### Point defects in crystals that contain cadmium, with defect formation energy, maximum shift of a host atom, gap between filled and empty levels and outward shift of the neighbours

Listed: defect formation energy, maximum shift of a host atom, gap between filled and empty levels and outward shift of the neighbours of 6 point defects in crystals that contain cadmium, computed with PBEsol in the unnamed code.

| crystal | crystal structure | defect | defect formation energy (eV) | max. shift of a host atom (Å) | gap between filled and empty levels (eV) | mean outward shift of neighbours (Å) |
|---|---|---|---|---|---|---|
| KCd4P3 | R-3m | P vacancy (4-fold site), −3% biaxial strain in the (0001) plane, cell of 31 atoms | 1.3 | 0.24 | 0.0 | -0.11 |
| CdTe | wurtzite | Cd vacancy, cell of 35 atoms | 2.5 | 0.31 | 0.0 | -0.27 |
| Zn3Cd4SeS6 | R3m | Cd vacancy (site 2 of 4), cell of 41 atoms | 3.7 | 0.23 | 0.0 | -0.22 |
| ZnCdSi2O6 | R3 | Cd-on-Zn antisite, cell of 40 atoms | 0.8 | 0.09 | 3.0 | 0.09 |
| MgZnCdO3 | P3m1 | O vacancy (next to 3 Mg and 1 Zn), cell of 35 atoms | 5.2 | 0.30 | 0.0 | -0.05 |
| CdPbAs2 | I-42d | Cd vacancy, cell of 31 atoms | 1.8 | 0.50 | 0.0 | -0.48 |

The highest defect formation energy is found for the O vacancy in MgZnCdO3 (5.2 eV), the lowest for the Cd-on-Zn antisite in ZnCdSi2O6 (0.8 eV). Where the gap between filled and empty levels is larger, the defect formation energy is usually lower. A mean defect formation energy of 3.2 eV is found for the 3 crystals that contain zinc, against 1.9 eV for the rest.